## Results for films that contain antimony: minimum direct gap and ionisation energy

The table lists minimum direct gap and ionisation energy for 10 films that contain antimony, calculated with PBE in VASP 6.6.1.

| crystal | crystal structure | film | minimum direct gap (eV) | ionisation energy (eV) |
|---|---|---|---|---|
| AlGa2SbP2(010) | – | 12 Å, Sb at the surface | 0.6 | 4.3 |
| GaSb(10-10) | wurtzite | 15.2 Å | 0.4 | 4.4 |
| AlGa3Sb2As2(11-20) | P3m1 | 10.5 Å | 0.9 | 4.8 |
| B2SbP(11-20) | P3m1 | 8.7 Å | 0.6 | 4.8 |
| Al2Ga3Sb3As2(11-20) | R3m | 6.4 Å | 0.3 | 4.9 |
| Al2GaSb2As(100) | Imm2 | 6.4 Å | 0.5 | 5.0 |
| Al8BiSbAs4P2(11-20) | – | 8 Å, Bi at the surface | 1.2 | 5.0 |
| Al2Ga2Sb3As(11-20) | R3m | 4.3 Å | 1.5 | 5.1 |
| In2Sb2Te5Se(010) | Cm | 4.3 Å | 1.7 | 5.3 |
| Li2TaSbO6(11-20) | R-3 | 10.4 Å | 2.2 | 7.1 |

Li2TaSbO6(11-20) has the largest minimum direct gap, at 2.2 eV. Al2Ga3Sb3As2(11-20) has the smallest, at 0.3 eV. A higher ionisation energy mostly goes with a larger minimum direct gap in this table. The tendency does not hold for Al2Ga3Sb3As2(11-20) compared with AlGa2SbP2(010). With ionisation energy values of 4.9 eV and 4.3 eV, their minimum direct gaps are 0.3 eV and 0.6 eV, so the minimum direct gap of Al2Ga3Sb3As2(11-20) is smaller. Al2GaSb2As(100) and Al2Ga2Sb3As(11-20) are nearly matched in ionisation energy, at 5.0 eV and 5.1 eV. Their minimum direct gap values, 0.5 eV and 1.5 eV, are not. Averaged over the 6 entries that contain gallium, the minimum direct gap is 0.7 eV, compared with 1.4 eV for the rest.